This page collects the calculated density of states near the Fermi level and surface energy of 16 films that contain titanium, obtained with PBE in the unnamed code.

```
crystal,crystal structure,film,DOS within 0.2 eV of the Fermi level (states/eV per atom),surface energy (J/m²)
HfTi3CN3(11-20),R3m,6.2 Å,0.53,2.8
Ti2N(100),rutile,14.9 Å,0.83,2.8
Ti3Ta3Cu2Ru4(10-10),P-3m1,7.6 Å,0.86,2.3
TiW2(100),C2/m,3.9 Å,1.35,2.8
TiAgGe(10-10),P-62m,5.8 Å,0.94,1.3
TiAl2(010),Cmmm,6.1 Å,0.44,1.6
HfTiSbP(11-20),P6_3mc,9.3 Å,0.54,1.5
Ti2AlGa(110),Pmmm,6.9 Å,1.17,1.6
HfTiSi2(110),Pmc2_1,9.0 Å,0.75,2.1
TiCu(101),P4/nmm,8.3 Å,1.03,2.2
TiRuO4(010),Cmmm,13.3 Å,0.51,0.5
TiSi(010),Pnma,7.3 Å,0.70,1.9
ZrTi7N4(010),Amm2,10.5 Å,0.83,2.3
TiVSi2Ge2(110),F222,6.3 Å,0.63,1.5
TiSe(001),Pnma,12.5 Å,1.19,1.1
TiMoN2(11-20),P6_3/mmc,4.3 Å,0.78,2.4
```

At 1.35 states/eV per atom, the density of states near the Fermi level of TiW2(100) is the highest in the table. At 0.44 states/eV per atom, that of TiAl2(010) is the lowest. Across these crystals, density of states near the Fermi level and surface energy do not follow each other in any clear way.